# Change in volume per atom, substitution energy and distance to the site's neighbours for a set of boron-doped crystals that contain tin

The following table contains the change in volume per atom, substitution energy and distance to the site's neighbours of 13 boron-doped crystals that contain tin. All values are calculated, using r2SCAN in the unnamed plane-wave code.

```json
[
  {"crystal": "SnC", "crystal structure": "P3m1", "defect": "B-doped, cell of 24 atoms", "change in volume (%)": 0.9, "substitution energy (eV)": -1.3, "mean distance to neighbours (Å)": 1.5864},
  {"crystal": "Si2GeSnC2", "crystal structure": "P3m1", "defect": "B-doped, cell of 36 atoms", "change in volume (%)": 0.5, "substitution energy (eV)": -0.2, "mean distance to neighbours (Å)": 1.9447},
  {"crystal": "Pt2Si3Sn2C3", "crystal structure": "P3m1", "defect": "B-doped, cell of 40 atoms", "change in volume (%)": 0.3, "substitution energy (eV)": 0.6, "mean distance to neighbours (Å)": 1.9516},
  {"crystal": "Si3Ge4Sn", "crystal structure": "Cm", "defect": "B-doped, cell of 32 atoms", "change in volume (%)": -2.7, "substitution energy (eV)": 0.8, "mean distance to neighbours (Å)": 2.1897},
  {"crystal": "Si4Ge5Sn", "crystal structure": "I-4m2", "defect": "B-doped, cell of 30 atoms", "change in volume (%)": -2.7, "substitution energy (eV)": 0.9, "mean distance to neighbours (Å)": 2.1426},
  {"crystal": "SiSn", "crystal structure": "Cm", "defect": "B-doped, cell of 32 atoms", "change in volume (%)": -2.8, "substitution energy (eV)": 1.0, "mean distance to neighbours (Å)": 2.2838},
  {"crystal": "Si2GeSn", "crystal structure": "R3m", "defect": "B-doped, cell of 28 atoms", "change in volume (%)": -3.0, "substitution energy (eV)": 0.7, "mean distance to neighbours (Å)": 2.2313},
  {"crystal": "Si5Ge7Sn2", "crystal structure": "Imm2", "defect": "B-doped, cell of 28 atoms", "change in volume (%)": -3.0, "substitution energy (eV)": 1.2, "mean distance to neighbours (Å)": 2.1671},
  {"crystal": "Si13Sn", "crystal structure": "R3", "defect": "B-doped, cell of 28 atoms", "change in volume (%)": -3.1, "substitution energy (eV)": 0.9, "mean distance to neighbours (Å)": 2.1218},
  {"crystal": "Ge2Sn", "crystal structure": "P3m1", "defect": "B-doped, cell of 24 atoms", "change in volume (%)": -3.8, "substitution energy (eV)": 1.5, "mean distance to neighbours (Å)": 2.2190},
  {"crystal": "GeSn2C", "crystal structure": "Cm", "defect": "B-doped, cell of 36 atoms", "change in volume (%)": -3.8, "substitution energy (eV)": 0.3, "mean distance to neighbours (Å)": 1.6130},
  {"crystal": "ZnSnP2", "crystal structure": "I-42d", "defect": "B-doped, cell of 40 atoms", "change in volume (%)": -3.9, "substitution energy (eV)": 1.3, "mean distance to neighbours (Å)": 2.0552},
  {"crystal": "SiGe4Sn3", "crystal structure": "P-43m", "defect": "B-doped, cell of 32 atoms", "change in volume (%)": -4.4, "substitution energy (eV)": 1.1, "mean distance to neighbours (Å)": 2.1559}
]
```

The highest substitution energy in the table belongs to B-doped Ge2Sn, at 1.5 eV. The lowest belongs to B-doped SnC, at -1.3 eV. There is a general tendency for the substitution energy to be lower in crystals whose change in volume per atom is larger. Comparing B-doped Si4Ge5Sn with B-doped GeSn2C gives a counterexample. The change in volume per atom is larger for B-doped Si4Ge5Sn (-2.7 % against -3.8 %), while the substitution energy is higher (0.9 eV against 0.3 eV). The comparison of B-doped Ge2Sn with B-doped SiGe4Sn3 gives one more exception. B-doped Ge2Sn has the larger change in volume per atom (-3.8 %, against -4.4 % for B-doped SiGe4Sn3), while its substitution energy of 1.5 eV is nonetheless higher than the 1.1 eV found for B-doped SiGe4Sn3.

Only neutral defects are considered, and the pure elements serve as the reservoir for the atoms exchanged.